A table of density of states near the Fermi level, mean nearest-neighbour distance, surface energy and work function for films with (100) faces

The density of states near the Fermi level, mean nearest-neighbour distance, surface energy and work function shown for these 9 films with (100) faces are calculated values, obtained with PBEsol in VASP.

```
crystal	crystal structure	film	DOS within 0.2 eV of the Fermi level (states/eV per atom)	mean nearest-neighbour distance (Å)	surface energy (J/m²)	work function (eV)
Mg2Hg(100)	Pnma	12.2 Å	0.33	2.88	0.748	3.6
KNi2Sb2P2(100)	Immm	12.6 Å	0.53	2.41	0.864	3.9
NiPdSn2(100)	Pmn2_1	5.8 Å	0.57	2.56	1.276	4.3
CuAu(100)	Pmmn	4.2 Å	0.35	2.54	1.502	4.9
Al2Cu3(100)	C2/m	7.1 Å	0.34	2.51	1.685	4.5
HfTiAg(100)	I4mm	6.1 Å	1.31	2.78	1.946	3.7
YNi2Si2(100)	I4/mmm	5.9 Å	0.61	2.37	2.022	4.2
Ti2Ni2SiGe(100)	Pmn2_1	3.7 Å	0.92	2.36	2.258	4.5
TiTaCo2Si2(100)	Pmn2_1	3.6 Å	0.96	2.31	2.608	4.5
```

Sorting the table by surface energy reveals a broad trend: crystals with a higher surface energy mostly have a higher density of states near the Fermi level too. One pair that goes against it is Al2Cu3(100) and KNi2Sb2P2(100). Although Al2Cu3(100) has the higher surface energy, 1.685 J/m² compared with 0.864 J/m², its density of states near the Fermi level of 0.34 states/eV per atom is lower than the 0.53 states/eV per atom of KNi2Sb2P2(100). A mean density of states near the Fermi level of 1.06 states/eV per atom for the 3 crystals that contain titanium stands against 0.46 states/eV per atom for all the others.